Listed: elastic constant C33 and formation energy of 14 crystals that contain strontium. All values were calculated with MACE-MPA-0 in MACE.

\begin{tabular}{lrr}
\hline
crystal & C33 (GPa) & formation energy (eV/atom) \\
\hline
SrTiO2 (R3m) & 125.7 & -2.44 \\
Sr2YRuO6 (R-3) & 185.5 & -2.58 \\
BaSrH4 (P4/mmm) & 63.5 & -0.55 \\
BaSrBiSb5 (P4/mmm) & 52.6 & -0.42 \\
BaSr2Ge3O9 (P4/mmm) & 258.1 & -2.30 \\
SrSi2 (P6/mmm) & 71.2 & -0.32 \\
SrZrTeO2 (P4/mmm) & 160.6 & -2.24 \\
Sr2ZrSnO6 (P4/mmm) & 280.5 & -2.85 \\
SrHfNi2Sb2 (R3m) & 75.3 & -0.66 \\
SrCd2P2 (P-3m1) & 85.4 & -0.61 \\
BaSr2CaSb2O (I4mm) & 50.2 & -1.59 \\
SrCeH6 (R-3m) & 148.8 & -0.52 \\
SrPd4O8 (R-3m) & 86.6 & -0.93 \\
Sr2HfNbO6 (P4/m) & 337.5 & -3.21 \\
\hline
\end{tabular}

As a rule, the elastic constant C33 falls as the formation energy rises in this table. Against the tendency, the elastic constant C33 of SrCeH6 is higher than that of BaSr2CaSb2O (148.8 GPa against 50.2 GPa), although SrCeH6 has the higher formation energy (-0.52 eV/atom against -1.59 eV/atom). Averaged over the 8 crystals that contain oxygen, the formation energy is -2.27 eV/atom. Over the remaining crystals it is -0.51 eV/atom.